Comparison of crystals of space group C2 by minimum optical phonon frequency, formation energy and effective electron mass

Below are 8 crystals of space group C2 with their minimum optical phonon frequency, formation energy and effective electron mass, each calculated in VASP 6.6.1 using PBE.

| crystal | min. optical phonon at Γ (cm⁻¹) | formation energy (eV/atom) | electron mass (mₑ) |
|---|---|---|---|
| Si2SnCO8 | 102.5 | -1.901 | 0.671 |
| Si2SnO6 | 101.2 | -2.299 | 0.605 |
| Si3CO8 | 69.1 | -2.280 | 0.532 |
| SiGe2PbO8 | 67.0 | -1.646 | 0.714 |
| Al2In2SbAs2P | 59.7 | -0.306 | 0.053 |
| Ge2Se3S | 48.0 | -0.268 | 1.005 |
| In2HgAs2Br2 | 33.5 | -0.338 | 0.294 |
| GaInTeSe | -36.3 | -0.344 | 0.560 |

The minimum optical phonon frequency is highest for Si2SnCO8, at 102.5 cm⁻¹, and lowest for GaInTeSe, at -36.3 cm⁻¹. Across the table, formation energies and minimum optical phonon frequencies mostly move in opposite directions. Compare Al2In2SbAs2P with GaInTeSe: the formation energy of Al2In2SbAs2P is higher at -0.306 eV/atom (against -0.344 eV/atom), but its minimum optical phonon frequency of 59.7 cm⁻¹ is higher than the -36.3 cm⁻¹ of GaInTeSe.

A negative value in the table stands for an imaginary frequency. Any imaginary frequency shows that the structure is not stable in this form. The calculations say nothing about whether all these crystals can be made, and some of them are known only on paper.